The table lists the density of states near the Fermi level and lattice parameter a of 12 crystals of the NiAs type, all calculated with PW91 in SIESTA 5.4.2.

```
crystal  DOS within 0.2 eV of the Fermi level (states/eV per atom)   a (Å)
AlRh                                                           0.7  2.8983
MoN                                                            0.5  2.8645
ZrTe                                                           0.4  3.7629
IrSn                                                           0.4  4.0468
WN                                                             0.4  2.8610
PtSn                                                           0.4  4.2010
VN                                                             0.4  2.7774
SiGe                                                           0.4  3.8587
AlAg                                                           0.3  2.9802
AlCu                                                           0.3  2.7863
ZrN                                                            0.3  3.1986
SiC                                                            0.1  2.8914
```

In this table, density of states near the Fermi level and lattice parameter a show no clear relation. The lattice parameter a spans from VN, at 2.7774 Å, to PtSn, at 4.2010 Å. For the 4 crystals that contain nitrogen, the mean lattice parameter a comes to 2.9254 Å. The others average 3.4282 Å.